**Computed bulk modulus and band gap for a set of crystals that contain sulfur**

The table contains 6 crystals that contain sulfur. For each crystal it shows the bulk modulus and band gap, calculated with r2SCAN in the unnamed code.

```
crystal,structure,bulk modulus (GPa),band gap (eV)
Rb2S,antifluorite,17.5,2.4
CdS,Fm-3m,82.5,0.8
GeS2,I-42d,22.5,3.0
Ga2S3,Imm2,35.9,1.9
CuInS2,chalcopyrite,73.6,0.4
MnS,F-43m,65.9,0.8
```

- Among these crystals, the band gap ranges from 0.4 eV for CuInS2 to 3.0 eV for GeS2.
- When the crystals are compared by bulk modulus, those with a higher bulk modulus mostly have a smaller band gap.
- Compare CdS and CuInS2. CdS has the higher bulk modulus, 82.5 GPa against 73.6 GPa. Its band gap, however, is larger: 0.8 eV against 0.4 eV.